Point defects in crystals that contain copper and their maximum gap near the Fermi level and distance to the site's neighbours

We calculated the maximum gap near the Fermi level and distance to the site's neighbours of 8 point defects in crystals that contain copper at the HSE06 level with the unnamed plane-wave code. The values are listed in the table below.

```
crystal	crystal structure	defect	max. gap near the Fermi level (eV)	mean distance to neighbours (Å)
BaCu2O2	I4_1/amd	S-doped, cell of 30 atoms	2.7	2.108
CdCu2SiS4	Pmn2_1	Ge-doped, cell of 32 atoms	2.2	2.230
Cu2ZnSnS4	I-42m	Ti-doped, cell of 40 atoms	1.6	2.288
CuInS2	I-42d	10% Cd	1.1	2.541
CuAgHgSiSe4	I-4	Zn-doped, cell of 32 atoms	1.0	2.557
BaCuN	C2/c	P-doped, cell of 36 atoms	0.7	2.150
InCuSe2	I-42d	Tl-doped, cell of 32 atoms	0.7	2.667
Cu2HgSiTe4	I-42m	Bi-doped, cell of 32 atoms	0.4	2.708
```

- There is a general tendency for the maximum gap near the Fermi level to decrease as the distance to the site's neighbours increases.
- The trend does not hold for CuInS2 with 10% Cd and P-doped BaCuN. The distance to the site's neighbours is larger for CuInS2 with 10% Cd (2.541 Å) than for P-doped BaCuN (2.150 Å), but the maximum gap near the Fermi level of CuInS2 with 10% Cd, 1.1 eV, is larger than the 0.7 eV of P-doped BaCuN.
- Across the table, the maximum gap near the Fermi level is largest for S-doped BaCu2O2 (2.7 eV) and smallest for Bi-doped Cu2HgSiTe4 (0.4 eV).